Reading a table of mean nearest-neighbour distance and surface energy for films that contain antimony

Here we look at 10 films that contain antimony. For each one, the mean nearest-neighbour distance and surface energy were computed with PET-MAD-S 1.6, using UPET, and the results are collected in the table.

| crystal | crystal structure | film | mean nearest-neighbour distance (Å) | surface energy (J/m²) |
|---|---|---|---|---|
| NiSb(10-10) | NiAs type | 6.8 Å | 2.50 | 0.92 |
| Ga2InSb3(100) | I-4m2 | 4.4 Å | 2.65 | 0.43 |
| CaGa2Sb2(11-20) | R-3m | 4.4 Å | 2.66 | 0.61 |
| InAu2Sb(100) | P2_1/m | 11.2 Å | 2.79 | 0.38 |
| Al6SbAsP4(010) | Cm | 11.9 Å | 2.38 | 0.97 |
| NiCuSb2(10-10) | P-3m1 | 10.5 Å | 2.52 | 0.77 |
| InAu3Sb2(110) | I4/mmm | 8.4 Å | 2.77 | 0.35 |
| ThSb2(100) | P4/nmm | 10.9 Å | 3.12 | 1.15 |
| CuSbS2(010) | Pnma | 5.7 Å | 2.28 | 0.37 |
| YPtSb(110) | half-Heusler | 13.8 Å | 2.78 | 1.20 |

Of all the crystals listed, ThSb2(100) has the largest mean nearest-neighbour distance and CuSbS2(010) the smallest mean nearest-neighbour distance, with 3.12 Å and 2.28 Å. The surface energy and the mean nearest-neighbour distance do not follow each other in any clear way across these crystals.